**Lithium interstitials: defect formation energy and maximum shift of a host atom**

This table lists the defect formation energy and maximum shift of a host atom of 16 lithium interstitials. The values were calculated with MACE-MPA-0 in MACE.

| crystal | crystal structure | defect | defect formation energy (eV) | max. shift of a host atom (Å) |
|---|---|---|---|---|
| SrMg2N2 | P4mm | Li interstitial, cell of 31 atoms | 0.2 | 0.56 |
| Sn3N4 | P6_3/m | Li interstitial, cell of 29 atoms | −1.0 | 0.50 |
| LiNbO3 | R3c | Li interstitial, cell of 41 atoms | −2.1 | 0.43 |
| Sr2Au2AsP | P-6m2 | Li interstitial, cell of 25 atoms | 1.0 | 0.41 |
| ZnO | P4_2/mnm | Li interstitial, cell of 33 atoms | −0.6 | 0.32 |
| MgZnAl4O8 | F-43m | Li interstitial, cell of 29 atoms | 1.8 | 0.30 |
| ZrHf2TiO8 | Pm | Li interstitial, cell of 25 atoms | −2.0 | 0.24 |
| CuO | P4_2/mmc | Li interstitial, cell of 33 atoms | −0.6 | 0.22 |
| Ge2SiN4 | I-42d | Li interstitial, cell of 29 atoms | 1.0 | 0.19 |
| SiO2 | C2 | Li interstitial, cell of 25 atoms | −1.0 | 0.16 |
| LiAlS2 | P3m1 | Li interstitial, cell of 37 atoms | −1.0 | 0.14 |
| AlGa4InN6 | P3m1 | Li interstitial, cell of 37 atoms | 0.1 | 0.12 |
| Si | diamond | Li interstitial, cell of 55 atoms | 0.3 | 0.09 |
| SiGe | Imm2 | Li interstitial, −1.2% biaxial strain in the (110) plane, cell of 33 atoms | 0.0 | 0.09 |
| AlP | zinc blende | Li interstitial, cell of 33 atoms | 0.3 | 0.07 |
| GaInAs2 | P-4m2 | Li interstitial, cell of 33 atoms | −0.4 | 0.07 |

Knowing the defect formation energy of a crystal in this table does not help much to guess its maximum shift of a host atom. Of all crystals in the table, the Li interstitial in MgZnAl4O8 has the highest defect formation energy, at 1.8 eV. The Li interstitial in LiNbO3 has the lowest defect formation energy, at −2.1 eV.

Two conditions apply to the defects. They are neutral. Their energies are taken relative to the pure elements, with which atoms are exchanged.